### Crystals that contain tellurium: maximum atomic spin moments

Take 6 crystals that contain tellurium. Their maximum atomic spin moments, as listed below, were obtained from rVV10 calculations in VASP. Before these calculations, the crystal structures had been relaxed. The method for that was PBE+D3(BJ). The mean atomic mass is not a calculated result. It follows directly from the formula.

| crystal | structure | max. spin moment of an atom (μB) | mean atomic mass (u) |
|---|---|---|---|
| VMoTe2S2 | P3m1 | 0.66 | 77.7 |
| ScVTe2Se2 | P-6m2 | 1.00 | 84.8 |
| VWTe2S2 | P3m1 | 0.65 | 92.4 |
| LaVTe2Se2 | P-6m2 | 1.83 | 100.5 |
| VSnTe4 | P3m1 | 1.61 | 113.3 |
| ReTeSe | P-6m2 | 0.51 | 130.9 |

Does the maximum atomic spin moment follow the mean atomic mass? In this table, not in any clear way.